Table of formation energy and elastic constant C44 for crystals of space group P4/mmm

Each row is one of 10 crystals of space group P4/mmm. The columns hold formation energy and elastic constant C44. The values come from PET-OMat-S calculations run in UPET 0.3.1.

```json
[
  {"crystal": "GaInCo6N2", "formation energy (eV/atom)": -0.1260, "C44 (GPa)": 71.92},
  {"crystal": "CuIr", "formation energy (eV/atom)": 0.2671, "C44 (GPa)": 93.12},
  {"crystal": "Nb2Cu", "formation energy (eV/atom)": 0.6382, "C44 (GPa)": 41.61},
  {"crystal": "TiMoCN", "formation energy (eV/atom)": -0.6532, "C44 (GPa)": 103.51},
  {"crystal": "MnFeNi4Pd2", "formation energy (eV/atom)": -0.1012, "C44 (GPa)": 117.44},
  {"crystal": "Mn6SiGe", "formation energy (eV/atom)": -0.2258, "C44 (GPa)": 127.35},
  {"crystal": "NbMo3", "formation energy (eV/atom)": -0.0672, "C44 (GPa)": 72.28},
  {"crystal": "TaCo2Rh", "formation energy (eV/atom)": -0.3442, "C44 (GPa)": 178.67},
  {"crystal": "MnCoPt6", "formation energy (eV/atom)": -0.2115, "C44 (GPa)": 97.85},
  {"crystal": "V2FeAu", "formation energy (eV/atom)": 0.0166, "C44 (GPa)": 62.56}
]
```

The elastic constant C44 ranges from 41.61 GPa for Nb2Cu to 178.67 GPa for TaCo2Rh. Where the formation energy is higher, the elastic constant C44 is usually lower. Compare CuIr with GaInCo6N2. The formation energy of CuIr, 0.2671 eV/atom, is higher than the -0.1260 eV/atom of GaInCo6N2. The elastic constant C44 of CuIr, 93.12 GPa, is higher than the 71.92 GPa of GaInCo6N2. This goes against the tendency.